We used GPAW 26.7.0 with PBE+D3 to calculate the electron affinity and band gap of 9 films that contain selenium. The table shows what came out. For the crystal structures we relied on a previous relaxation done with PBE.

```
crystal          crystal structure                    film  electron affinity (eV)  band gap (eV)
Si2SeO3(001)                     –  7 Å, Se at the surface                    4.03            2.4
MgZnSe2(11-20)                P3m1                   8.3 Å                    3.69            2.4
Zn2TeSe(11-20)                P3m1                   8.4 Å                    3.70            1.9
BaSeS(010)                      Cc                   4.9 Å                    3.59            1.7
Cd2TeSe(11-20)                P3m1                   9.1 Å                    4.14            1.5
Zn2SeS(10-10)               P6_3mc                  10.3 Å                    4.21            1.4
CdHgTeSe(11-20)               P3m1                  11.4 Å                    4.38            0.9
CuAgGeSe3(010)                  Cm                   8.2 Å                    4.53            0.6
InCuSe2(100)                Pmn2_1                   8.3 Å                    4.28            0.4
```

When we compare the band gap with the electron affinity, we see that a larger band gap usually comes with a smaller electron affinity. Si2SeO3(001) and BaSeS(010) depart from this pattern. The band gap is larger for Si2SeO3(001) (2.4 eV) than for BaSeS(010) (1.7 eV), yet the electron affinity of Si2SeO3(001), at 4.03 eV, is larger than the 3.59 eV found for BaSeS(010). For the 3 crystals in the table that contain zinc, the mean band gap comes to 1.9 eV. For all the others it is 1.2 eV.